Calculated work function, density of states near the Fermi level and surface energy of films with (001) faces

This table covers 9 films with (001) faces. The columns give work function, density of states near the Fermi level and surface energy, calculated with PBEsol in VASP.

| crystal | crystal structure | film | work function (eV) | DOS within 0.2 eV of the Fermi level (states/eV per atom) | surface energy (J/m²) |
|---|---|---|---|---|---|
| OsO2(001) | rutile | 11.2 Å | 4.159 | 0.4 | 2.286 |
| BaHgPb(001) | C2/m | 6.1 Å | 2.693 | 0.6 | 0.464 |
| VS(001) | Pnma | 8.6 Å | 4.497 | 0.9 | 1.278 |
| Al4Ga(001) | C2/m | 12.1 Å | 4.134 | 0.3 | 1.006 |
| NbPt2(001) | Immm | 8.5 Å | 5.294 | 1.1 | 2.584 |
| Pd(001) | Fd-3m | 4.8 Å | 5.008 | 1.9 | 1.769 |
| Hf3C2N(001) | Immm | 14.5 Å | 3.873 | 0.4 | 4.304 |
| CoCuTe4(001) | P2_1/c | 9.5 Å | 4.617 | 0.7 | 0.535 |
| CoCu(001) | P2/m | 22.3 Å | 5.015 | 1.0 | 1.951 |

NbPt2(001) has the largest work function in the table, 5.294 eV. The smallest work function belongs to BaHgPb(001), with 2.693 eV. Crystals with a higher density of states near the Fermi level mostly have a larger work function as well. BaHgPb(001) does not follow this. Its density of states near the Fermi level is higher than that of Al4Ga(001), 0.6 states/eV per atom against 0.3 states/eV per atom. Yet its work function is smaller: 2.693 eV against 4.134 eV.